In this exercise we look at 11 tungsten-doped crystals. Their density of states near the Fermi level and distance to the site's neighbours were calculated with PBEsol, using VASP 6.6.1, and are listed in the table.

```json
[
  {"crystal": "Zr3Sn", "crystal structure": "Pm-3n", "defect": "W-doped, cell of 32 atoms", "DOS within 0.4 eV of the Fermi level (states/eV per atom)": 1.26, "mean distance to neighbours (Å)": 3.17},
  {"crystal": "HfZn2", "crystal structure": "cubic Laves", "defect": "W-doped, cell of 24 atoms", "DOS within 0.4 eV of the Fermi level (states/eV per atom)": 0.85, "mean distance to neighbours (Å)": 2.97},
  {"crystal": "Nb3Ir", "crystal structure": "Pm-3n", "defect": "W-doped, cell of 32 atoms", "DOS within 0.4 eV of the Fermi level (states/eV per atom)": 0.77, "mean distance to neighbours (Å)": 2.95},
  {"crystal": "Nb", "crystal structure": "bcc", "defect": "W-doped, cell of 32 atoms", "DOS within 0.4 eV of the Fermi level (states/eV per atom)": 1.36, "mean distance to neighbours (Å)": 2.80},
  {"crystal": "Ti3TaSi4", "crystal structure": "Pmmm", "defect": "W-doped, cell of 32 atoms", "DOS within 0.4 eV of the Fermi level (states/eV per atom)": 0.60, "mean distance to neighbours (Å)": 2.74},
  {"crystal": "HfTi2CN2", "crystal structure": "P-3m1", "defect": "W-doped, cell of 24 atoms", "DOS within 0.4 eV of the Fermi level (states/eV per atom)": 0.32, "mean distance to neighbours (Å)": 2.20},
  {"crystal": "HfTi3C3N", "crystal structure": "R3m", "defect": "W-doped, cell of 32 atoms", "DOS within 0.4 eV of the Fermi level (states/eV per atom)": 0.24, "mean distance to neighbours (Å)": 2.17},
  {"crystal": "TiMoN2", "crystal structure": "P-6m2", "defect": "W-doped, cell of 36 atoms", "DOS within 0.4 eV of the Fermi level (states/eV per atom)": 0.47, "mean distance to neighbours (Å)": 2.12},
  {"crystal": "Hf3TiAl2C2", "crystal structure": "P3m1", "defect": "W-doped, cell of 32 atoms", "DOS within 0.4 eV of the Fermi level (states/eV per atom)": 0.34, "mean distance to neighbours (Å)": 2.12},
  {"crystal": "Ti2CrN3", "crystal structure": "P-3m1", "defect": "W-doped, cell of 24 atoms", "DOS within 0.4 eV of the Fermi level (states/eV per atom)": 0.48, "mean distance to neighbours (Å)": 2.10},
  {"crystal": "IrO2", "crystal structure": "P4_2/mnm", "defect": "W-doped, cell of 24 atoms", "DOS within 0.4 eV of the Fermi level (states/eV per atom)": 0.46, "mean distance to neighbours (Å)": 1.95}
]
```

In most cases, a crystal with a larger distance to the site's neighbours also has a higher density of states near the Fermi level. Compare W-doped HfTi2CN2 with W-doped Ti2CrN3. The distance to the site's neighbours of W-doped HfTi2CN2 is larger (2.20 Å against 2.10 Å), while its density of states near the Fermi level is lower (0.32 states/eV per atom against 0.48 states/eV per atom). Likewise, W-doped HfTi3C3N does not fit the pattern when set beside W-doped IrO2. Its distance to the site's neighbours is larger (2.17 Å against 1.95 Å), yet the density of states near the Fermi level of W-doped HfTi3C3N is lower than that of W-doped IrO2, 0.24 states/eV per atom against 0.46 states/eV per atom. Looking at the distance to the site's neighbours column, the largest value belongs to W-doped Zr3Sn (3.17 Å) and the smallest to W-doped IrO2 (1.95 Å). For the 6 crystals that contain titanium, the distance to the site's neighbours averages 2.24 Å. The other crystals average 2.77 Å.